## Minimum direct gap and Debye temperature of crystals of two elements

Below you'll find the minimum direct gap and Debye temperature of 8 crystals of two elements. Everything was calculated in ABINIT 10.8.3 at the PBE level. Just to be clear, the mean atomic mass comes from the formula, not from the calculations.

```
crystal    structure  minimum direct gap (eV)  elastic Debye temperature (K)  mean atomic mass (u)
CdSe        wurtzite                    0.533                          179.2                 95.69
CuI      zinc blende                    1.058                          179.6                 95.22
CuCl     zinc blende                    0.505                          202.4                 49.50
AlSb     zinc blende                    1.272                          283.2                 74.37
GaAs     zinc blende                    0.147                          324.2                 72.32
AlN         wurtzite                    4.059                          923.9                 20.49
AlN      zinc blende                    3.974                          924.6                 20.49
SiC            P-6m2                    2.741                         1066.6                 20.05
```

SiC has the highest Debye temperature here, 1066.6 K. At the other end is CdSe, with 179.2 K. Crystals with a higher mean atomic mass mostly have a lower Debye temperature. One exception is AlSb against CuCl: AlSb has the higher mean atomic mass (74.37 u versus 49.50 u), but its Debye temperature is higher, 283.2 K versus 202.4 K.